## Density of states near the Fermi level and work function for a set of films with (10-10) faces

For 14 films with (10-10) faces, the density of states near the Fermi level and work function were calculated with PBE in VASP 6.6.1, and the results are collected in the table. All structures used here had previously been relaxed with PBEsol.

```
crystal          crystal structure                    film  DOS within 0.2 eV of the Fermi level (states/eV per atom)  work function (eV)
CdNiSnPb(10-10)                  –  7 Å, Pb at the surface                                                      0.741                3.88
Mn3CrTe4(10-10)              P-3m1                   3.6 Å                                                      0.752                4.39
Sr(10-10)                      hcp                   7.2 Å                                                      1.409                2.51
CoSn(10-10)                 P6/mmm                   6.0 Å                                                      1.046                4.32
Al2Cu(10-10)             CdI2 type                   9.8 Å                                                      0.354                4.15
Mo3AsC2(10-10)                   –  8 Å, As at the surface                                                      0.727                4.89
PtTe2(10-10)             CdI2 type                   7.0 Å                                                      0.187                4.80
Tc(10-10)                      hcp                  11.8 Å                                                      0.950                4.45
Zr2TiN3(10-10)               P-3m1                  10.9 Å                                                      0.415                3.56
CoCuSn2(10-10)               P-3m1                  13.8 Å                                                      0.688                4.20
ZrTa2C3(10-10)               P-3m1                   5.5 Å                                                      0.540                4.49
RhB(10-10)               NiAs type                   8.7 Å                                                      0.218                4.35
ZrHf2C3(10-10)               P-3m1                  11.3 Å                                                      0.490                3.80
CrTe(10-10)              NiAs type                  10.5 Å                                                      0.568                4.49
```

There is no obvious connection here between the work function and the density of states near the Fermi level. Of the crystals in the table, Mo3AsC2(10-10) has the largest work function at 4.89 eV, and Sr(10-10) has the smallest, at 2.51 eV.